**Density, Drude plasma energy and volume per atom computed for a set of crystals of two elements**

We ran PBE+D3(BJ) calculations in GPAW on 8 crystals of two elements and collected their density, Drude plasma energy and volume per atom in the table below.

| crystal | structure | density (g/cm³) | Drude plasma energy (eV) | volume per atom (Å³) |
|---|---|---|---|---|
| TaSe2 | R3m | 8.9 | 2.953 | 21.1 |
| BiI2 | I4/mmm | 7.6 | 3.745 | 33.7 |
| NbSe2 | R-3m | 6.6 | 4.261 | 21.2 |
| TaTe2 | R3m | 9.5 | 2.730 | 25.4 |
| NbS2 | R3m | 4.7 | 3.183 | 18.5 |
| PtSe2 | CdI2 type | 9.9 | 3.004 | 19.7 |
| NiS | P4/nmm | 4.8 | 4.885 | 15.6 |
| TaS2 | R-3m | 7.1 | 4.740 | 19.0 |

Crystals with a higher density tend to have a lower Drude plasma energy, though this is a tendency and not a strict rule. Take TaS2 (density 7.1 g/cm³, Drude plasma energy 4.740 eV) and NbS2 (density 4.7 g/cm³, Drude plasma energy 3.183 eV). The first has the higher density, but its Drude plasma energy is higher, which goes against the trend. Averaged over the 3 crystals that contain sulfur, the Drude plasma energy is 4.269 eV, compared with 3.339 eV for the remaining ones.